## Crystals that contain gold, with density, transverse speed of sound, formation energy and longitudinal speed of sound

Here are 10 crystals that contain gold. The density, transverse speed of sound, formation energy and longitudinal speed of sound in each row come from PBEsol calculations run in the unnamed plane-wave code.

```
crystal	density (g/cm³)	transverse speed of sound (km/s)	formation energy (eV/atom)	longitudinal speed of sound (km/s)
LiGaAu (half-Heusler)	8.37	0.73	-0.3294	2.9
RbAuI2Br (P-1)	5.54	0.90	-0.8886	1.9
RbAuIBr2 (P-1)	5.44	0.96	-0.9360	2.0
NaAuO (Cmme)	7.08	0.96	-0.7194	2.8
ZrAu7Pt (Imm2)	17.88	1.12	-0.2185	3.4
LiAu5 (F-43m)	14.90	1.49	-0.0954	3.3
Cs2AuPBr6 (P4/mmm)	5.31	1.61	-1.0059	3.0
CaCuAuSn2 (P2/m)	7.98	1.71	-0.4331	3.6
Al2CuAu (P3m1)	8.63	1.73	-0.0901	4.2
Al2CuAuS4 (I-4)	4.79	2.18	-0.7248	5.0
```

The transverse speed of sound ranges from 0.73 km/s for LiGaAu up to 2.18 km/s for Al2CuAuS4. Crystals with a higher transverse speed of sound mostly have a higher longitudinal speed of sound too.

RbAuIBr2 and LiGaAu go against this. RbAuIBr2 has the higher transverse speed of sound, 0.96 km/s to 0.73 km/s, while its longitudinal speed of sound of 2.0 km/s is lower than the 2.9 km/s of LiGaAu. Split the table: 3 crystals contain copper. Their mean transverse speed of sound is 1.87 km/s, against 1.11 km/s for the rest.